# Results for crystals that contain zirconium: density and volume per atom

The calculations used PET-OMAD-S as implemented in UPET. They were carried out for 9 crystals that contain zirconium. The table gives the resulting density and volume per atom. The mean atomic mass is not a result of the calculations. It follows from the formula.

| crystal | structure | mean atomic mass (u) | density (g/cm³) | volume per atom (Å³) |
|---|---|---|---|---|
| ZrHf4Ta5Si6 | P3 | 117.4 | 11.541 | 16.9 |
| ZrHfC2 | C2/m | 73.4 | 9.765 | 12.5 |
| ZrTaV4 | I2_12_12_1 | 79.3 | 8.636 | 15.3 |
| Zr2HfO6 | I4/mmm | 50.8 | 7.858 | 10.7 |
| Zr6PC2N | R3 | 61.6 | 6.423 | 15.9 |
| ZrTiVN3 | I4mm | 38.7 | 6.415 | 10.0 |
| ZrTiCN | R3m | 41.3 | 6.268 | 10.9 |
| ZrB2 | P6/mmm | 37.6 | 6.199 | 10.1 |
| Ba3ZrTi2O9 | P4/mmm | 49.5 | 6.192 | 13.3 |

In most pairs of crystals, the one with the higher mean atomic mass also has the higher density. Ba3ZrTi2O9 does not fit this pattern when set beside ZrTiVN3. Its mean atomic mass is higher, 49.5 u against 38.7 u. Its density is lower, 6.192 g/cm³ against 6.415 g/cm³. Ba3ZrTi2O9 has the heavier atoms of the two. It is nevertheless the less dense one. Its atoms take up more room: 13.3 Å³ against 10.0 Å³ for ZrTiVN3. Density is mean atomic mass over volume per atom. The larger volume therefore explains the difference. Taken together, the 3 crystals that contain hafnium average 9.721 g/cm³ in density. The remaining crystals average 6.689 g/cm³. The density ranges from 6.192 g/cm³ for Ba3ZrTi2O9 to 11.541 g/cm³ for ZrHf4Ta5Si6.